For 9 sheets that contain selenium, the minimum direct gap and ionisation energy below were calculated with r2SCAN+D3(BJ) in VASP 6.6.1.

| crystal | form | minimum direct gap (eV) | ionisation energy (eV) |
|---|---|---|---|
| ZrHf2Se5S | single layer | 1.1 | 5.99 |
| AgBiP2Se6 | 4 layers | 1.8 | 5.73 |
| GaSe | parallel, Se over Se | 2.3 | 5.83 |
| WSe2 | 2 layers | 1.7 | 5.17 |
| WTeSe | 4 layers | 1.4 | 4.24 |
| HfSe2 | 3 layers | 1.8 | 5.87 |
| ZrHf2Se2S4 | single layer | 1.3 | 6.31 |
| Hf2TiSe6 | 2 layers | 0.3 | 5.68 |
| SnSe2 | turned 180°, Se over Se | 1.3 | 6.31 |

Here the minimum direct gap does not follow the ionisation energy in any clear pattern. At 2.3 eV, the minimum direct gap of GaSe is the largest. At 0.3 eV, that of Hf2TiSe6 is the smallest.